### Density and volume per atom across a set of crystals that contain gold

Here are the density and volume per atom I got for 10 crystals that contain gold. All values were calculated in GPAW 26.7.0 with r2SCAN.

```
crystal,structure,density (g/cm³),volume per atom (Å³)
AuSb2,fluorite,9.146,26.659
Ni3Au3Sn2,Pm,13.069,15.952
AuSn3,Cu3Au type,9.396,24.437
LuAuSi,P-6m2,11.599,19.090
Ba2CuAuAs2,P-6m2,7.089,26.744
Sc4CuAu3,Im-3m,9.161,18.904
AuPd,P-3m1,15.207,16.564
AuPd,Fd-3m,15.199,16.573
ZnAgAuGeTe4,I-4,6.583,30.057
InCd2AuSe4,I-42m,6.272,28.212
```

In terms of volume per atom, ZnAgAuGeTe4 was at the top with 30.057 Å³ and Ni3Au3Sn2 at the bottom with 15.952 Å³. The density and the volume per atom tended to move in opposite directions: where the density was higher, the volume per atom was mostly smaller. One exception was AuSn3: its density was higher than that of Sc4CuAu3 (9.396 g/cm³ against 9.161 g/cm³), yet its volume per atom was larger (24.437 Å³ against 18.904 Å³). For reference, density follows from the mean atomic mass and the volume per atom: mass in u divided by volume in Å³, then multiplied by 1.6605 for g/cm³. With almost equal density, 9.146 g/cm³ for AuSb2 and 9.161 g/cm³ for Sc4CuAu3, the two still differed clearly in volume per atom, 26.659 Å³ against 18.904 Å³. Whether all of these crystals can be made was not something the calculations could show, and a few exist only on paper.